## Calculated density of states near the Fermi level, elastic constant C12 and shear modulus for crystals that contain copper

Below are the density of states near the Fermi level, elastic constant C12 and shear modulus of 12 crystals that contain copper. All values come from r2SCAN calculations run in the unnamed code.

| crystal | structure | DOS within 0.2 eV of the Fermi level (states/eV per atom) | C12 (GPa) | shear modulus (GPa) |
|---|---|---|---|---|
| CuPt8 | I4/mmm | 1.14 | 185 | 79.28 |
| Cu2PtRh | P4mm | 1.12 | 141 | 77.02 |
| CuPtIrRu | P3m1 | 0.97 | 179 | 102.53 |
| AlCu2Ru | P-3m1 | 0.78 | 163 | 73.31 |
| CuPtIrRu | P4mm | 0.67 | 123 | 141.18 |
| CuO | P4_2/mmc | 0.55 | 88 | 24.16 |
| AlCuRh | half-Heusler | 0.43 | 145 | 5.24 |
| TiAl2Cu | P-6m2 | 0.42 | 71 | 77.77 |
| In2CuAu | P-3m1 | 0.42 | 80 | 17.78 |
| Al3CuAg | P3m1 | 0.24 | 85 | 39.75 |
| Al3CuPt | P3m1 | 0.19 | 90 | 80.27 |
| CuSnPF | P4/mmm | 0.13 | 39 | 39.37 |

The density of states near the Fermi level ranges from 0.13 states/eV per atom for CuSnPF to 1.14 states/eV per atom for CuPt8. Ranked by elastic constant C12, the crystals largely follow the same ranking in density of states near the Fermi level, but the match is not exact. Compare Al3CuPt and TiAl2Cu: the elastic constant C12 is 90 GPa for Al3CuPt and 71 GPa for TiAl2Cu, so Al3CuPt has the higher elastic constant C12. Its density of states near the Fermi level is nevertheless lower, at 0.19 states/eV per atom against 0.42 states/eV per atom. Crystals that contain platinum, 5 in total, average 0.82 states/eV per atom in density of states near the Fermi level, compared with 0.42 states/eV per atom for the remaining ones.